## Crystals of space group C2/m compared by maximum zone-centre phonon frequency without LO shift, mean nearest-neighbour distance and Young's modulus

The table lists the maximum zone-centre phonon frequency without LO shift, mean nearest-neighbour distance and Young's modulus of 12 crystals of space group C2/m, calculated with PET-MAD-S 1.6 in UPET. Unlike the calculated properties, the mean atomic mass requires nothing beyond the formula.

```
crystal	max. phonon at Γ, no LO shift (cm⁻¹)	mean nearest-neighbour distance (Å)	Young's modulus (GPa)	mean atomic mass (u)
Si2GeSnO8	869	1.8196	392.60	31
NbW2Si6	420	2.6189	381.93	70
Ti4MoN5	598	2.1012	332.95	36
YScN2	614	2.2853	312.97	40
Ti3Mo5	272	2.6850	159.33	78
CdPd2Pt	206	2.7801	122.51	130
Cu5AuSn6	220	2.5977	75.05	102
Ca4NbPS8	379	2.5108	70.51	39
Ga6SbPSe4	235	2.6279	70.04	74
Pb5SeS4	215	2.9923	67.80	124
Sn8Se5S3	167	2.9518	67.24	90
InCuTe2	145	2.8500	50.13	108
```

No crystal in the table exceeds the Young's modulus of Si2GeSnO8, which is 392.60 GPa, and none falls below that of InCuTe2, which is 50.13 GPa. Sorted by Young's modulus, the crystals fall roughly into the same order by maximum zone-centre phonon frequency without LO shift. A higher Young's modulus usually comes with a higher maximum zone-centre phonon frequency without LO shift. Compare CdPd2Pt (Young's modulus 122.51 GPa, maximum zone-centre phonon frequency without LO shift 206 cm⁻¹) with Ga6SbPSe4 (Young's modulus 70.04 GPa, maximum zone-centre phonon frequency without LO shift 235 cm⁻¹). The Young's modulus is higher for CdPd2Pt, but the maximum zone-centre phonon frequency without LO shift is lower, contrary to the tendency. The 3 crystals that contain selenium have a mean Young's modulus of 68.36 GPa. For the others the mean is 210.89 GPa. Whether every crystal listed here can actually be made is not settled by such calculations, and some are known only on paper.